Crystals that contain vanadium: maximum atomic spin moments

This table collects 9 crystals that contain vanadium together with their maximum atomic spin moments. The values come from calculations with LAK, run in VASP 6.6.1. Before these calculations, the crystal structures had been relaxed with a different method, PBE. You do not need a calculation for the mean atomic mass: it comes straight from the formula.

| crystal | structure | max. spin moment of an atom (μB) | mean atomic mass (u) |
|---|---|---|---|
| TiVO4 | Cmmm | 1.03 | 27.13 |
| TiVO3 | R3c | 2.10 | 29.36 |
| V2O3 | R-3c | 1.66 | 29.98 |
| NbVO4 | P-42_1m | 1.79 | 34.64 |
| Ca2VSbO6 | P2_1/c | 1.69 | 34.89 |
| Sr2ZrVO6 | P4/mmm | 1.00 | 41.34 |
| VWCl2F6 | Fm-3m | 2.66 | 41.97 |
| Hf2TiVO8 | P2/m | 1.03 | 48.65 |
| VWO4 | P2_1/c | 2.00 | 49.80 |

The maximum atomic spin moment runs from 1.00 μB for Sr2ZrVO6 up to 2.66 μB for VWCl2F6. Knowing the mean atomic mass of a crystal here does not tell you much about its maximum atomic spin moment.